The table lists the substitution energy, distance to the site's neighbours and change in volume per atom of 9 point defects in crystals that contain mercury, calculated with PBEsol in VASP 6.6.1.

| crystal | crystal structure | defect | substitution energy (eV) | mean distance to neighbours (Å) | change in volume (%) |
|---|---|---|---|---|---|
| Mg2HgTe2Se | I-4m2 | Cu-doped, cell of 30 atoms | 0.73 | 2.545 | -2.21 |
| Hg4Te3Se | P-43m | As-doped, cell of 32 atoms | 0.80 | 2.571 | -0.68 |
| Zn2HgS3 | P3m1 | P-doped, cell of 36 atoms | 1.41 | 2.391 | -0.10 |
| Cu2HgSiTe4 | I-42m | Al-doped, cell of 32 atoms | -0.82 | 2.619 | 0.41 |
| HgPtSn | half-Heusler | Ga-doped, cell of 24 atoms | 0.55 | 2.824 | 0.86 |
| Zn3HgTe2S2 | P3m1 | I-doped, cell of 48 atoms | 0.35 | 2.924 | 1.39 |
| Hg4Se3S | P3m1 | Sb-doped, cell of 32 atoms | 1.11 | 2.700 | 1.64 |
| HgS | zinc blende | Te-doped, cell of 32 atoms | 0.24 | 2.767 | 1.98 |
| Na4HgP2 | R-3m | Sn-doped, cell of 28 atoms | 1.36 | 2.646 | 3.39 |

The table shows a tendency for the distance to the site's neighbours to increase with the change in volume per atom. Sn-doped Na4HgP2 and Ga-doped HgPtSn go against this tendency: Sn-doped Na4HgP2 has the larger change in volume per atom (3.39 % against 0.86 %), yet its distance to the site's neighbours is smaller (2.646 Å against 2.824 Å). Likewise, Te-doped HgS shows a larger change in volume per atom than I-doped Zn3HgTe2S2 (1.98 % versus 1.39 %) and still has a distance to the site's neighbours (2.767 Å) that is smaller than that of I-doped Zn3HgTe2S2 (2.924 Å). The change in volume per atom ranges from -2.21 % for Cu-doped Mg2HgTe2Se to 3.39 % for Sn-doped Na4HgP2. The 4 crystals that contain tellurium have a mean change in volume per atom of -0.27 %, the others one of 1.55 %. All defects here are neutral. Their energies assume that atoms are exchanged with the pure elements.